We calculated the elastic constant C44, Poisson's ratio and formation energy for 7 crystals of the Cu3Au type, using rev-vdW-DF2 in CP2K 2026.2, and collected the results in the table that follows.

\begin{tabular}{lrrr}
\hline
crystal & C44 (GPa) & Poisson's ratio & formation energy (eV/atom) \\
\hline
GaIr3 & 133.68 & 0.3611 & 0.0233 \\
InIr3 & 130.37 & 0.3456 & 0.2121 \\
Ag3Pt & 56.66 & 0.3678 & 0.0232 \\
TaPd3 & 55.80 & 0.3806 & -0.3376 \\
Al3Rh & 39.29 & 0.3567 & -0.4224 \\
LaSn3 & 31.45 & 0.3069 & -0.5485 \\
LaPb3 & 24.96 & 0.3253 & -0.4368 \\
\hline
\end{tabular}

There is a tendency here: where the elastic constant C44 is higher, the formation energy is usually higher too. Compare GaIr3 with InIr3. The elastic constant C44 is higher for GaIr3 (133.68 GPa against 130.37 GPa), but the formation energy of GaIr3 is lower (0.0233 eV/atom against 0.2121 eV/atom). If you run down the column, InIr3 has the highest formation energy at 0.2121 eV/atom, and LaSn3 has the lowest at -0.5485 eV/atom.